This table collects calculated formation energy, density and mean nearest-neighbour distance for 19 crystals that contain bismuth, obtained with MACE-MPA-0+D3(BJ) in MACE 0.3.16.

```
crystal             formation energy (eV/atom)  density (g/cm³)  mean nearest-neighbour distance (Å)
Bi4Te3Se3 (R3m)                        -0.3630            7.745                               3.0181
KBiO3 (R-3c)                           -1.3504            6.428                               2.2578
Ba2Ca2BiSbS (I4mm)                     -1.3968            4.871                               2.9977
ScBiTeSe2 (R3m)                        -0.8999            6.611                               2.8216
KYTaBiO6 (P4mm)                        -2.5794            6.700                               2.1711
AlBiO3 (R32)                           -2.1198            7.708                               2.0223
Bi2SeO2 (I4/mmm)                       -1.2033            9.510                               2.5155
BiSbO4 (Cmmm)                          -1.5373            7.548                               2.0602
BiSbTeSe2 (R3m)                        -0.2906            7.038                               2.9096
AlBiO3 (R3c)                           -2.3398            8.373                               1.9828
Bi2Te2S (Cm)                           -0.2360            7.731                               2.8655
Ba2TaBiO6 (P2_1/c)                     -2.6709            7.945                               2.2043
LiBiSe2 (P4mm)                         -0.7179            6.395                               2.7104
BiSb3Te5S (R3m)                        -0.1890            6.769                               2.9888
AlBiSb2 (P-4m2)                         0.1482            5.747                               2.7502
KZr2BiO6 (P4/mmm)                      -2.6933            6.083                               2.2375
Na2Bi2SO3 (Imm2)                       -1.3102            5.846                               2.3374
BiSbTe3 (C2/m)                         -0.1962            7.220                               3.0507
BiSbS3 (R3m)                           -0.4122            5.724                               2.7343
```

The mean nearest-neighbour distance and the formation energy tend to rise together: a larger mean nearest-neighbour distance usually goes with a higher formation energy. An exception is Ba2Ca2BiSbS, whose mean nearest-neighbour distance of 2.9977 Å is larger than that of BiSbS3 (2.7343 Å), while its formation energy, -1.3968 eV/atom, is lower than that of BiSbS3, -0.4122 eV/atom. On average, the formation energy is -1.9783 eV/atom for the 9 crystals that contain oxygen and -0.4553 eV/atom for the rest.